Crystals of space group Fm-3m that contain bromine compared by lattice parameter a, band gap and density

The table below lists the lattice parameter a, band gap and density of 14 crystals of space group Fm-3m that contain bromine. I calculated all values with PBEsol in VASP.

```
crystal       a (Å)  band gap (eV)  density (g/cm³)
Cs3YBr6     12.1723            4.1             3.56
Cs3LaBr6    12.4723            4.1             3.48
Cs3ScBr6    11.8818            3.4             3.66
Na3YBr6     11.0582            3.1             3.13
Cs2RbAsBr6  11.5934            2.9             3.86
Li6Br3N      8.8809            2.2             2.80
K2GaTlBr6   11.1199            1.2             4.02
K2PtBr6     10.2477            1.0             4.65
K2AgMoBr6   10.6348            0.4             4.20
Cs2AuAsBr6  10.7768            0.0             5.40
Cs2InSbBr6  11.5045            0.0             4.28
In6Br3N     10.8063            0.0             4.96
Cs2CuPbBr6  10.8900            0.0             5.23
K2TaBr6     10.3317            0.0             4.45
```

The density and the band gap largely move against each other: the higher the one, the smaller the other, as a rule. Cs3YBr6 and Li6Br3N break the pattern. With 3.56 g/cm³, Cs3YBr6 has the higher density (against 2.80 g/cm³ for Li6Br3N), while its band gap of 4.1 eV is larger than the 2.2 eV of Li6Br3N.